# Ionisation energy and minimum direct gap of films that contain oxygen

In the table below, 6 films that contain oxygen are listed together with their ionisation energy and minimum direct gap, which were calculated with HSE06+D3(BJ)-ATM using the unnamed plane-wave code. The crystal structures had been relaxed with PBE before these calculations.

```
crystal          crystal structure    film  ionisation energy (eV)  minimum direct gap (eV)
LaAgSO(100)                 P4/nmm  16.4 Å                   4.513                    2.040
Mg3ZnO4(11-20)                R-3m   6.0 Å                   5.696                    2.895
LiLaTiO4(100)               P4/nmm   3.8 Å                   6.776                    4.961
TiO2(001)                 I4_1/amd  19.4 Å                   7.195                    3.120
InGaZnO4(11-20)                R3m   6.7 Å                   7.319                    3.134
SnSiO4(100)                P-42_1m   4.5 Å                   9.225                    4.347
```

A larger minimum direct gap tends to go with a higher ionisation energy in this table. LiLaTiO4(100) and InGaZnO4(11-20) run against this tendency. Although LiLaTiO4(100) has the larger minimum direct gap (4.961 eV, compared with 3.134 eV for InGaZnO4(11-20)), its ionisation energy of 6.776 eV is lower than the 7.319 eV of InGaZnO4(11-20).